The table lists the band gap and mean nearest-neighbour distance of 18 single layers. All values were calculated with r2SCAN in VASP.

```
crystal      band gap (eV)  mean nearest-neighbour distance (Å)
Al8Te4Se3S            1.87                                2.519
NbGaSe2S2             0.38                                2.389
InF                   2.13                                2.304
K2O                   0.74                                2.630
ZrSn3Se8              0.56                                2.714
CdGeBr6               1.92                                2.537
Cd2SeS                0.63                                2.697
ReWMo2S8              0.00                                2.395
W2SnSe2S4             0.58                                2.465
Sn2BiPCl2             0.67                                2.448
HfSn3Te4S4            0.00                                2.695
MgGeBr6               2.04                                2.520
TaMoTeSe3             0.00                                2.585
Y3ICl2                0.00                                2.819
SbI3                  2.45                                3.040
Pb2TeS                1.37                                2.800
Nb2CS2                0.00                                2.339
TiW2SnSe4S4           0.00                                2.474
```

The mean nearest-neighbour distance is almost equal for Y3ICl2 and Pb2TeS, at 2.819 Å and 2.800 Å. The band gap is not. It is 0.00 eV for Y3ICl2 and 1.37 eV for Pb2TeS. The mean nearest-neighbour distances and the band gaps of these crystals appear unrelated. Split the table into the 3 crystals that contain tungsten and the others. The mean band gap is 0.19 eV in the first group. It is 0.98 eV in the second.